# Calculated ionisation energy and minimum direct gap of films that contain cadmium

This table gives calculated values of the ionisation energy and minimum direct gap for 6 films that contain cadmium. The calculations were carried out with LDA in Quantum ESPRESSO 7.5. The atomic positions and cell shapes were optimized in advance with another method, r2SCAN.

| crystal | crystal structure | film | ionisation energy (eV) | minimum direct gap (eV) |
|---|---|---|---|---|
| HgCdTe2(11-20) | P3m1 | 4.6 Å | 5.592 | 1.8 |
| Cd2TeSe(100) | Pmn2_1 | 8.9 Å | 5.684 | 1.2 |
| Cd2TeS(11-20) | R3m | 8.7 Å | 5.741 | 1.3 |
| CdSe(110) | zinc blende | 6.6 Å | 5.838 | 1.3 |
| CdHgS2(11-20) | R3m | 8.3 Å | 5.997 | 1.0 |
| ZnCdO2(11-20) | R3m | 6.9 Å | 6.052 | 0.8 |

- Among the crystals in the table, HgCdTe2(11-20) has the largest minimum direct gap, at 1.8 eV, and ZnCdO2(11-20) the smallest, at 0.8 eV.
- Crystals with a larger minimum direct gap tend to have a lower ionisation energy, although the relation is not strict.
- A case that does not fit is that of CdSe(110) and Cd2TeSe(100). The minimum direct gap is 1.3 eV for CdSe(110) and 1.2 eV for Cd2TeSe(100), and the ionisation energy is 5.838 eV and 5.684 eV, so the crystal with the larger minimum direct gap here has the higher ionisation energy.
- If the table is divided into the 3 crystals that contain tellurium and the others, the mean minimum direct gap of the two groups is 1.4 eV and 1.0 eV respectively.